Computed substitution energy, distance to the site's neighbours and change in volume per atom for a set of silicon-doped crystals that contain carbon

For 14 silicon-doped crystals that contain carbon, the substitution energy, distance to the site's neighbours and change in volume per atom were determined by calculation. The method was PET-MAD-S 1.6 and the code was UPET 0.3.1.

\begin{tabular}{lrrrrr}
\hline
crystal & crystal structure & defect & substitution energy (eV) & mean distance to neighbours (Å) & change in volume (\%) \\
\hline
HfTa2AlC2 & P-6m2 & Si-doped, cell of 36 atoms & 0.109 & 2.9778 & -0.552 \\
Ti4AlGeC2 & P-6m2 & Si-doped, cell of 32 atoms & 0.109 & 2.8909 & -0.426 \\
V2AlC & P6\_3/mmc & Si-doped, cell of 32 atoms & -0.022 & 2.7793 & -0.737 \\
V2GaC & P6\_3/mmc & Si-doped, cell of 32 atoms & 0.055 & 2.7767 & -0.662 \\
Y2H2C & P-3m1 & Si-doped, cell of 30 atoms & 0.958 & 2.7412 & 4.374 \\
Lu6ZnSnC2 & P4/mmm & Si-doped, cell of 30 atoms & 2.639 & 2.5544 & 4.433 \\
Hf3TiC4 & Pm-3m & Si-doped, cell of 32 atoms & 2.717 & 2.4575 & 2.957 \\
TaC & rock salt & Si-doped, cell of 54 atoms & 3.029 & 2.4452 & 2.055 \\
Hf3Nb3Al2C4 & P-3m1 & Si-doped, cell of 36 atoms & 2.291 & 2.4244 & 2.483 \\
Ti3NbC4 & Pmmm & Si-doped, cell of 32 atoms & 3.066 & 2.3643 & 3.072 \\
AlGaCO & P3m1 & Si-doped, cell of 36 atoms & 2.132 & 2.3547 & 2.172 \\
Hf2Ti4C3N3 & Cm & Si-doped, cell of 24 atoms & 3.380 & 2.3363 & 4.387 \\
Ge3C & P3m1 & Si-doped, cell of 32 atoms & -0.184 & 2.3220 & -0.471 \\
Ti2CN & P4/mmm & Si-doped, cell of 32 atoms & 3.713 & 2.3088 & 3.245 \\
\hline
\end{tabular}

Values of the substitution energy range from -0.184 eV for Si-doped Ge3C to 3.713 eV for Si-doped Ti2CN. On the whole, the data show a positive tendency, with a larger change in volume per atom mostly found alongside a higher substitution energy. Comparing Si-doped TaC with Si-doped Y2H2C illustrates a departure from the trend. With a substitution energy of 3.029 eV against 0.958 eV, Si-doped TaC might be expected to follow the pattern, yet its change in volume per atom of 2.055 % is smaller than the 4.374 % found for Si-doped Y2H2C. Among the 5 crystals that contain titanium, the mean substitution energy is 2.597 eV. The remaining crystals have a mean of 1.223 eV. The defects are neutral throughout, and the reported energies assume exchange of atoms with the pure elements.